# Formation energy, density of states near the Fermi level, mean nearest-neighbour distance and density across a set of crystals that contain tantalum

The table lists the formation energy, density of states near the Fermi level, mean nearest-neighbour distance and density of 8 crystals that contain tantalum, all calculated with PBE in VASP.

| crystal | structure | formation energy (eV/atom) | DOS within 0.2 eV of the Fermi level (states/eV per atom) | mean nearest-neighbour distance (Å) | density (g/cm³) |
|---|---|---|---|---|---|
| Ta3As5 | Pmmm | -0.060 | 0.6 | 2.741 | 11.0 |
| HfTaV2Si4 | Pmmm | -0.278 | 0.6 | 2.574 | 8.0 |
| TaWMoP3 | P3m1 | -0.661 | 0.5 | 2.478 | 10.2 |
| TaSi2Ge3 | P3m1 | 0.425 | 0.6 | 2.440 | 5.5 |
| Ta4VC5 | C2/m | -0.601 | 0.4 | 2.175 | 12.7 |
| CaTa2PbO6 | I-42m | -2.418 | 0.3 | 2.159 | 8.9 |
| Ta2Si3Ge3C2 | Imm2 | 0.298 | 0.4 | 2.144 | 7.0 |
| TiTa5N3 | Cm | -1.014 | 0.3 | 2.139 | 13.8 |

On the whole, the crystals with a larger mean nearest-neighbour distance are also the ones with a higher density of states near the Fermi level. TaWMoP3 breaks this: its mean nearest-neighbour distance is larger than that of TaSi2Ge3, 2.478 Å against 2.440 Å, yet its density of states near the Fermi level is lower, 0.5 states/eV per atom against 0.6 states/eV per atom. Looking at mean nearest-neighbour distance, the range runs from 2.139 Å for TiTa5N3 up to 2.741 Å for Ta3As5.